Unnamed-code calculations with r2SCAN+rVV10 provided the substitution energy and maximum gap near the Fermi level of the 13 point defects in crystals that contain oxygen in the table.

| crystal | crystal structure | defect | substitution energy (eV) | max. gap near the Fermi level (eV) |
|---|---|---|---|---|
| SnPb3O6 | R-3 | Bi-doped, cell of 40 atoms | 2.72 | 0.7 |
| SrBi2O4 | C2/m | S-doped, cell of 28 atoms | 1.84 | 2.9 |
| Ta2O5 | Cmmm | Cr-doped, cell of 28 atoms | 5.02 | 1.2 |
| SrHfO3 | I4/mcm | Zr-doped, cell of 40 atoms | 0.31 | 4.6 |
| PbO | Pbcm | Sb-doped, cell of 32 atoms | 0.93 | 2.3 |
| BaZrO3 | I4/mcm | Y-doped, cell of 40 atoms | 3.30 | 3.9 |
| InGaZnO4 | R3m | B-doped, cell of 28 atoms | 0.19 | 1.7 |
| YGaO3 | Pnma | Ge-doped, cell of 40 atoms | 3.28 | 4.1 |
| GaBO3 | R-3c | Si-doped, cell of 40 atoms | 3.29 | 4.1 |
| BiFeO3 | R3c | As-doped, cell of 40 atoms | 2.73 | 0.6 |
| Ti3PbO7 | P2_1/m | In-doped, cell of 44 atoms | 0.69 | 2.3 |
| Ga4CdO7 | C2/c | Ni-doped, cell of 24 atoms | 3.56 | 1.4 |
| ZnGa2O4 | spinel | Co-doped, cell of 28 atoms | 1.89 | 2.3 |

The values show no systematic dependence of the maximum gap near the Fermi level on the substitution energy. Of the crystals listed, Cr-doped Ta2O5 has the highest substitution energy (5.02 eV) and B-doped InGaZnO4 the lowest (0.19 eV).